Values of density of states near the Fermi level and volume per atom obtained for crystals of two elements

The following table contains the density of states near the Fermi level and volume per atom of 12 crystals of two elements. These values were obtained by calculation with TPSS, run in VASP 6.6.1.

| crystal | structure | DOS within 0.2 eV of the Fermi level (states/eV per atom) | volume per atom (Å³) |
|---|---|---|---|
| TiO | C2/m | 0.36 | 10.7 |
| NiW3 | Cu3Au type | 0.78 | 14.7 |
| ZnAg | P4/mmm | 0.24 | 15.3 |
| Al3Mo2 | Fmmm | 0.43 | 15.7 |
| GaP | NiAs type | 0.37 | 17.1 |
| ScS | rock salt | 0.52 | 17.7 |
| Ti2Cd | I4/mmm | 0.69 | 18.0 |
| YS | rock salt | 0.45 | 21.0 |
| TaGe | P6_3/mmc | 0.84 | 21.5 |
| Zr2Cd | I4/mmm | 0.87 | 21.9 |
| PtPb | P6/mmm | 0.76 | 23.6 |
| YMg | CsCl type | 1.27 | 27.2 |

No crystal in the table exceeded YMg in volume per atom (27.2 Å³), and none fell below TiO (10.7 Å³). On the whole, where the density of states near the Fermi level was higher, the volume per atom was larger too. One exception was NiW3, whose density of states near the Fermi level of 0.78 states/eV per atom was higher than the 0.45 states/eV per atom of YS, while its volume per atom, 14.7 Å³, was smaller than that of YS, 21.0 Å³. A further exception was TaGe: its density of states near the Fermi level of 0.84 states/eV per atom was higher than that of PtPb (0.76 states/eV per atom), yet its volume per atom (21.5 Å³) was smaller than the 23.6 Å³ found for PtPb.